The table below lists the density of states near the Fermi level and work function of 8 films that contain titanium, all calculated with PBE in CP2K. We took the crystal structures as relaxed beforehand with PBEsol.

| crystal | crystal structure | film | DOS within 0.2 eV of the Fermi level (states/eV per atom) | work function (eV) |
|---|---|---|---|---|
| Ti2BC(100) | P2_1/m | 13.1 Å | 0.293 | 3.1 |
| TiCrN2(110) | P4/mmm | 8.3 Å | 0.299 | 3.2 |
| TiNbC2(10-10) | R-3m | 3.6 Å | 0.378 | 3.7 |
| HfTiB2(100) | Pmn2_1 | 9.4 Å | 0.584 | 3.7 |
| TiNbSi4(0001) | – | 9 Å, Ti at the surface | 0.736 | 3.9 |
| HfTiSi2(010) | P2_1/m | 5.5 Å | 0.505 | 4.0 |
| TiRu(110) | CsCl type | 10.8 Å | 0.667 | 4.5 |
| LiTiS2(10-10) | P-3m1 | 5.9 Å | 0.776 | 4.7 |

LiTiS2(10-10) has the highest density of states near the Fermi level here, 0.776 states/eV per atom, while Ti2BC(100) has the lowest density of states near the Fermi level, 0.293 states/eV per atom. As a rule of thumb for this table, the density of states near the Fermi level is higher in crystals whose work function is larger. Not every pair fits. HfTiSi2(010) has a work function of 4.0 eV and HfTiB2(100) one of 3.7 eV, so the work function of HfTiSi2(010) is larger, but the density of states near the Fermi level of HfTiSi2(010) is lower: 0.505 states/eV per atom, compared with 0.584 states/eV per atom for HfTiB2(100).